# Results for crystals that contain silicon: maximum zone-centre phonon frequency without LO shift and mean nearest-neighbour distance

The table below lists the maximum zone-centre phonon frequency without LO shift and mean nearest-neighbour distance of 14 crystals that contain silicon, as calculated with PET-MAD-S 1.6 in UPET.

```
crystal              max. phonon at Γ, no LO shift (cm⁻¹)  mean nearest-neighbour distance (Å)
HfNbSiGe (Pmmm)                                    341.92                                2.662
ZrSi2 (Fddd)                                       347.94                                2.653
HfSi2 (Fddd)                                       348.77                                2.631
HfTiSi2 (Pmmm)                                     360.15                                2.667
Ti4PdPt3Si4 (P-43m)                                374.66                                2.535
ZrHf2TiSi4 (Pmm2)                                  375.57                                2.650
TaNbMo2Si4 (Pmmm)                                  381.99                                2.553
Si7Pb9 (Cm)                                        399.92                                2.647
Si3Ge2Sn5 (R3m)                                    442.96                                2.534
Si5Ge7 (C2)                                        460.44                                2.388
Si6GeSn3 (R3m)                                     465.02                                2.453
Si3C (R3m)                                         768.00                                2.016
SiGeO4 (I-4)                                      1010.91                                1.641
Si2Pb3C3 (Pm)                                     1829.80                                1.945
```

Comparing the columns shows that a smaller mean nearest-neighbour distance mostly accompanies a higher maximum zone-centre phonon frequency without LO shift, even if the pattern has exceptions. The comparison between Si7Pb9 and Ti4PdPt3Si4 departs from this pattern, since Si7Pb9 has the higher maximum zone-centre phonon frequency without LO shift, 399.92 cm⁻¹ against 374.66 cm⁻¹, while its mean nearest-neighbour distance is larger, 2.647 Å against 2.535 Å.